The following table gathers calculated work function and maximum atomic spin moment for 9 films with (001) faces. The calculations were performed in VASP 6.6.1 at the rev-vdW-DF2 level. The geometries used here are those obtained from an earlier relaxation with PBEsol.

| crystal | crystal structure | film | work function (eV) | max. spin moment of an atom (μB) |
|---|---|---|---|---|
| Co3Ni2Pt(001) | – | 10 Å, Co at the surface | 4.975 | 1.9 |
| CoNi(001) | Fd-3m | 3.5 Å | 5.016 | 1.8 |
| CrB(001) | Cmcm | 4.3 Å | 4.930 | 1.0 |
| Co(001) | fcc | 12.1 Å | 4.955 | 1.8 |
| Co2Ni2PtRu(001) | – | 10 Å, Ru at the surface | 5.163 | 1.7 |
| MnB(001) | Pnma | 6.1 Å | 5.046 | 2.2 |
| MnAs(001) | Pnma | 8.9 Å | 4.876 | 2.7 |
| FeB(001) | Pnma | 9.9 Å | 5.023 | 2.0 |
| Co2Cu(001) | P2/m | 6.1 Å | 5.132 | 1.7 |

No evident connection between the maximum atomic spin moment and the work function emerges from these values. Of the crystals in the table, MnAs(001) has the largest maximum atomic spin moment, at 2.7 μB, and CrB(001) the smallest, at 1.0 μB.